A table of crystals of the WC type that contain aluminium with their Fermi velocity, density of states near the Fermi level and lattice parameter c

We calculated the Fermi velocity, density of states near the Fermi level and lattice parameter c for 6 crystals of the WC type that contain aluminium with PBE in GPAW 26.7.0. The results are given in the table.

```
crystal  mean Fermi velocity (×10⁵ m/s)  DOS within 0.2 eV of the Fermi level (states/eV per atom)  c (Å)
AlCu                                8.4                                                       0.24   4.07
AlNi                                6.1                                                       0.39   3.83
AlW                                 6.2                                                       0.62   4.45
AlP                                11.3                                                       0.31   3.06
TaAl                                5.7                                                       0.50   4.63
ZrAl                                3.5                                                       1.15   4.92
```

When the crystals were compared by lattice parameter c and by Fermi velocity, a larger lattice parameter c was mostly matched by a lower Fermi velocity. For AlCu compared with AlNi, the tendency was reversed. The lattice parameter c was 4.07 Å against 3.83 Å, while the Fermi velocity was 8.4 ×10⁵ m/s against 6.1 ×10⁵ m/s, so AlCu had the larger lattice parameter c and still the higher Fermi velocity. At one end of the range stood ZrAl, with a lattice parameter c of 4.92 Å, the largest lattice parameter c in the table. At the other end stood AlP, with 3.06 Å.